The lattice parameter c, minimum optical phonon frequency and volume per atom in this table come from PBE calculations in the unnamed code and cover 7 crystals of space group Pna2_1.

| crystal | c (Å) | min. optical phonon at Γ (cm⁻¹) | volume per atom (Å³) |
|---|---|---|---|
| MgGeN2 | 5.2272 | 159.55 | 12.094 |
| ZnSiN2 | 5.0695 | 138.21 | 10.552 |
| ZnGeN2 | 5.2475 | 125.22 | 11.732 |
| MgGeP2 | 6.5252 | 76.60 | 22.657 |
| TiZnO3 | 7.6734 | 60.58 | 10.437 |
| LiInS2 | 6.5792 | 55.58 | 23.432 |
| MgGeAs2 | 6.8061 | 52.60 | 25.583 |

As a rule, the larger the lattice parameter c, the lower the minimum optical phonon frequency, although the trend is not strict. MgGeN2 does not fit the trend. Compared with ZnSiN2, its lattice parameter c is larger (5.2272 Å against 5.0695 Å), while its minimum optical phonon frequency is higher (159.55 cm⁻¹ against 138.21 cm⁻¹).